Films that contain titanium compared by density of states near the Fermi level and work function

The table below lists 13 films that contain titanium with their density of states near the Fermi level and work function, all of them calculated with LDA in CP2K. Before any of this, the structures had been relaxed with a different method, PBE.

```
crystal,crystal structure,film,DOS within 0.2 eV of the Fermi level (states/eV per atom),work function (eV)
Ti4O5(100),I4/m,10.0 Å,0.4,2.8
Ti3CN2(100),P2_1/m,10.5 Å,0.4,4.0
Ti2MoSi6(001),C222,19.6 Å,0.5,4.0
TiSi(100),Pnma,13.1 Å,0.5,3.2
Ti4CN(100),C2/m,13.4 Å,0.7,4.0
TiAl3(100),I4/mmm,7.7 Å,0.8,4.4
TiH2(111),fluorite,7.7 Å,0.8,4.6
TiAl4(001),Immm,14.0 Å,0.8,4.7
TiV4Si3(101),I4/mcm,4.2 Å,1.0,4.5
TiSiGe(001),C2/c,6.5 Å,1.0,4.1
TiCo6Ge6(10-11),P6/mmm,3.8 Å,1.1,4.6
Ti3Co2Mo(110),Fmm2,6.4 Å,1.3,4.3
TiMo2(010),Fmmm,6.9 Å,1.4,5.1
```

There is a tendency here: where the density of states near the Fermi level is higher, the work function is usually larger too. The tendency does not hold for every pair. Ti3Co2Mo(110) has the higher density of states near the Fermi level (1.3 states/eV per atom against 0.8 states/eV per atom for TiAl4(001)), yet its work function of 4.3 eV is smaller than that of TiAl4(001), at 4.7 eV.

Likewise, if you compare TiSiGe(001) with TiH2(111), you find that the density of states near the Fermi level of TiSiGe(001) is higher, at 1.0 states/eV per atom versus 0.8 states/eV per atom, but the work function of TiSiGe(001) (4.1 eV) is smaller than that of TiH2(111) (4.6 eV). If you split the table, the 3 crystals that contain molybdenum come to a mean density of states near the Fermi level of 1.1 states/eV per atom, and the rest to 0.8 states/eV per atom.